Results for crystals of two elements: minimum direct gaps

We calculated the minimum direct gaps of 11 crystals of two elements with HSE12s in VASP 6.6.1. The table reports the results. The crystal structures had been relaxed beforehand with a different method, r2SCAN. The mean atomic mass is not a result of the calculations. It follows directly from the formula.

| crystal | structure | mean atomic mass (u) | minimum direct gap (eV) |
|---|---|---|---|
| LiO | P6_3/mmc | 11.5 | 4.944 |
| Si2Ge | I4_1/amd | 42.9 | 1.027 |
| CaF2 | fluorite | 26.0 | 10.206 |
| CaC2 | rutile | 21.4 | 3.576 |
| GaP | zinc blende | 50.3 | 2.925 |
| Si2Sn | I4_1/amd | 58.3 | 0.550 |
| Si7Ge9 | P3m1 | 53.1 | 1.078 |
| TiS2 | Fd-3m | 37.3 | 0.332 |
| PbO2 | Pbcn | 79.7 | 0.353 |
| Si5Ge7 | Pm | 54.1 | 1.053 |
| InN | wurtzite | 64.4 | 0.820 |

As a rule, a larger minimum direct gap goes with a lower mean atomic mass, though the rule need not hold for every pair. Compare Si5Ge7 with TiS2. The minimum direct gap is 1.053 eV for Si5Ge7 and 0.332 eV for TiS2. The mean atomic mass, however, is 54.1 u for Si5Ge7 and 37.3 u for TiS2, so it is higher for Si5Ge7. Among these crystals, CaF2 reaches the largest minimum direct gap. The crystal with the smallest minimum direct gap is TiS2.